Calculated bulk modulus, Debye temperature, mean nearest-neighbour distance and Poisson's ratio of crystals that contain germanium

The table below lists the bulk modulus, Debye temperature, mean nearest-neighbour distance and Poisson's ratio of 8 crystals that contain germanium, as I calculated them with PET-OMAD-S in UPET 0.3.1.

```json
[
  {"crystal": "Ba3Ge2", "structure": "P4_32_12", "bulk modulus (GPa)": 30, "elastic Debye temperature (K)": 175.3, "mean nearest-neighbour distance (Å)": 3.0439, "Poisson's ratio": 0.273},
  {"crystal": "GeTe", "structure": "NiAs type", "bulk modulus (GPa)": 49, "elastic Debye temperature (K)": 230.0, "mean nearest-neighbour distance (Å)": 2.9705, "Poisson's ratio": 0.267},
  {"crystal": "Hf3Ge", "structure": "Pm-3n", "bulk modulus (GPa)": 111, "elastic Debye temperature (K)": 244.0, "mean nearest-neighbour distance (Å)": 2.7680, "Poisson's ratio": 0.303},
  {"crystal": "ZrWSi2Ge2", "structure": "Amm2", "bulk modulus (GPa)": 156, "elastic Debye temperature (K)": 440.6, "mean nearest-neighbour distance (Å)": 2.7192, "Poisson's ratio": 0.248},
  {"crystal": "TiVGe2", "structure": "Pmm2", "bulk modulus (GPa)": 143, "elastic Debye temperature (K)": 391.9, "mean nearest-neighbour distance (Å)": 2.6161, "Poisson's ratio": 0.324},
  {"crystal": "Si3GeSn2", "structure": "Cm", "bulk modulus (GPa)": 63, "elastic Debye temperature (K)": 287.7, "mean nearest-neighbour distance (Å)": 2.4457, "Poisson's ratio": 0.308},
  {"crystal": "Si9GeSnC", "structure": "Cm", "bulk modulus (GPa)": 88, "elastic Debye temperature (K)": 474.9, "mean nearest-neighbour distance (Å)": 2.2337, "Poisson's ratio": 0.268},
  {"crystal": "ZrSiGe4N8", "structure": "R3m", "bulk modulus (GPa)": 235, "elastic Debye temperature (K)": 677.1, "mean nearest-neighbour distance (Å)": 1.9315, "Poisson's ratio": 0.285}
]
```

As a rule, the bulk modulus and the Debye temperature rise together in this table, though not in every case. I note TiVGe2 and Si9GeSnC as one departure from the rule. The bulk modulus of TiVGe2 (143 GPa) is higher than that of Si9GeSnC (88 GPa), and still its Debye temperature, 391.9 K, is lower than 474.9 K.